### Computed densities of states near the Fermi level across crystals of space group Pmn2_1 that contain germanium

This table brings together the densities of states near the Fermi level of 14 crystals of space group Pmn2_1 that contain germanium. The numbers come from calculations with LDA in SIESTA. Structural relaxation was done in a separate step with PBEsol, ahead of these calculations. The mean atomic mass listed for each crystal is fixed by its formula and is not an outcome of the calculations.

```
crystal   DOS within 0.2 eV of the Fermi level (states/eV per atom)  mean atomic mass (u)
GeSn2C                                                         0.09                  80.5
Pt2SiGe                                                        0.24                 122.7
PdPtSiGe                                                       0.26                 100.6
NiPdSiGe                                                       0.26                  66.5
SnGeSiC                                                        0.28                  57.9
Pd2SiGe                                                        0.29                  78.4
Ni2SiGe                                                        0.29                  54.5
NiPtSiGe                                                       0.29                  88.6
NiPdGe2                                                        0.31                  77.6
HfPtGe2                                                        0.37                 129.7
ZrPtGe2                                                        0.37                 107.9
Ir2SiGe                                                        0.51                 121.3
Ru2SiGe                                                        0.71                  75.7
Co2SiGe                                                        0.72                  54.6
```

Co2SiGe stands out with the highest density of states near the Fermi level in the table (0.72 states/eV per atom), and GeSn2C has the lowest density of states near the Fermi level (0.09 states/eV per atom). Sorting by mean atomic mass leaves the density of states near the Fermi level without a clear pattern. A nearly equal mean atomic mass, 54.5 u for Ni2SiGe and 54.6 u for Co2SiGe, does not mean a similar density of states near the Fermi level: here it is 0.29 states/eV per atom against 0.72 states/eV per atom.